**Crystals of space group I4/m that contain oxygen: effective electron mass, volume per atom and band gap**

For 10 crystals of space group I4/m that contain oxygen, effective electron mass, volume per atom and band gap were calculated with PBE, using VASP. The results are tabulated below.

| crystal | electron mass (mₑ) | volume per atom (Å³) | band gap (eV) |
|---|---|---|---|
| HfCd2SnO6 | 0.23 | 12.95 | 1.12 |
| Sr2GaSbO6 | 0.31 | 12.70 | 1.28 |
| La2SnPbO6 | 1.44 | 15.94 | 1.29 |
| TaPb2BiO6 | 0.41 | 15.40 | 1.47 |
| Ca2NbBiO6 | 0.62 | 14.40 | 2.10 |
| Mg2HfSnO6 | 0.30 | 12.30 | 2.12 |
| Sr2TaBiO6 | 0.59 | 15.20 | 2.71 |
| Sr2TiSnO6 | 0.58 | 12.98 | 2.82 |
| Sr2HfSnO6 | 0.38 | 13.82 | 3.86 |
| Ca2HfSnO6 | 0.40 | 13.08 | 3.95 |

- Of all entries, La2SnPbO6 shows the largest volume per atom (15.94 Å³) and Mg2HfSnO6 the smallest (12.30 Å³).
- As a rule, the effective electron mass is larger in crystals whose volume per atom is larger.
- An exception: TaPb2BiO6 has a larger volume per atom than Ca2NbBiO6 (15.40 Å³, 14.40 Å³), while its effective electron mass of 0.41 mₑ is smaller than the 0.62 mₑ of Ca2NbBiO6.
- For the 3 crystals that contain bismuth, the mean volume per atom comes to 15.00 Å³. The other crystals give 13.40 Å³.